**Calculated net spin moment per atom outside the frozen 4f shells and volume per atom of crystals of space group R-3m**

The table below gives the net spin moment per atom outside the frozen 4f shells and volume per atom of 7 crystals of space group R-3m, which I calculated with PBE in VASP. I did not calculate the mean atomic mass. It follows from the chemical formula.

| crystal | net moment per atom, without frozen 4f (μB) | mean atomic mass (u) | volume per atom (Å³) |
|---|---|---|---|
| Tm2Fe12Co5 | 1.89 | 68.6 | 13.2 |
| Tb4Mn3C6 | 0.18 | 67.1 | 13.8 |
| Nd2Cr17B3 | 0.00 | 54.8 | 13.2 |
| Er2Ni17B3 | 0.02 | 62.0 | 11.8 |
| SmMn12C6 | 0.52 | 46.4 | 9.9 |
| Dy2Cr15Si2 | 0.00 | 61.1 | 13.6 |
| PrDy2Fe6Ni3 | 1.14 | 81.4 | 15.4 |

I see a general tendency for volume per atom and mean atomic mass to increase together. Nd2Cr17B3 goes against this. Its volume per atom is larger than that of Er2Ni17B3 (13.2 Å³ against 11.8 Å³), yet its mean atomic mass is lower (54.8 u against 62.0 u). The volume per atom is largest for PrDy2Fe6Ni3 and smallest for SmMn12C6.